# Calculated defect formation energy and density of states near the Fermi level for point defects in crystals that contain germanium

The table lists defect formation energy and density of states near the Fermi level for 7 point defects in crystals that contain germanium. All values were calculated at the PBEsol level with VASP.

\begin{tabular}{lrrrr}
\hline
crystal & crystal structure & defect & defect formation energy (eV) & DOS within 0.4 eV of the Fermi level (states/eV per atom) \\
\hline
Zr4Co7Ge6 & Im-3m & Co vacancy (6-fold site), cell of 33 atoms & 2.210 & 0.6 \\
Si4GeSn2C5 & Cm & Si vacancy (site 4 of 4), cell of 23 atoms & 5.473 & 0.2 \\
Mo3Ge & Pm-3n & C interstitial, cell of 33 atoms & 4.084 & 0.5 \\
Si3Ge3SnC & P3m1 & Ge-on-Sn antisite, cell of 32 atoms & 0.498 & 0.1 \\
Ge & diamond & O interstitial, cell of 33 atoms & -1.399 & 0.0 \\
Si4Ge3C & Amm2 & C-on-Si antisite (next to 4 Ge), cell of 32 atoms & 1.143 & 0.1 \\
Zr2V2SiGe & P4mm & Ge-on-Zr antisite (5-fold site), cell of 24 atoms & 3.406 & 0.6 \\
\hline
\end{tabular}

For the 3 entries that contain carbon, the mean density of states near the Fermi level is 0.1 states/eV per atom. It is 0.4 states/eV per atom for all other entries. Crystals with a higher defect formation energy tend to have a higher density of states near the Fermi level. The Si vacancy in Si4GeSn2C5 departs from the tendency relative to the Co vacancy in Zr4Co7Ge6: defect formation energy 5.473 eV against 2.210 eV, density of states near the Fermi level 0.2 states/eV per atom against 0.6 states/eV per atom. Its density of states near the Fermi level is thus lower although its defect formation energy is higher.